# Volume per atom and density of crystals that contain selenium

Here we have 13 crystals that contain selenium, and for each of them the volume per atom and density as calculated with SevenNet-0. The calculations were run in SevenNet 0.13.0.

```
crystal               volume per atom (Å³)  density (g/cm³)
Mg2SeS (Pmmn)                         19.4             3.41
Mg2ZnCd3Se2S4 (P3m1)                  25.4             4.02
Zn4SeS3 (Cm)                          21.1             4.30
Cd2SeS (Ima2)                         28.1             4.96
Cu2GeSe3 (Cc)                         22.2             5.43
Cd3HgSe2S2 (P3m1)                     28.3             5.57
ScAuSe2 (R-3m)                        27.5             6.05
MnCuSe2 (R-3m)                        18.3             6.28
Ag6BiSbSe6 (R3)                       26.0             6.63
SnPb4Se3S2 (R-3m)                     28.4             7.29
Hg3TeSeS (P3m1)                       31.5             7.37
FeAuSe2 (Amm2)                        22.5             7.57
Th4SeS3O4 (I4mm)                      18.4             8.80
```

Between the volume per atom and the density there is no clear relation in this table. The relation is simple: density equals mean atomic mass over volume per atom. For mass in u and volume in Å³, the quotient times 1.6605 is the density in g/cm³. Averaged over the 3 crystals that contain cadmium, the density comes to 4.85 g/cm³. For the remaining crystals the mean is 6.31 g/cm³.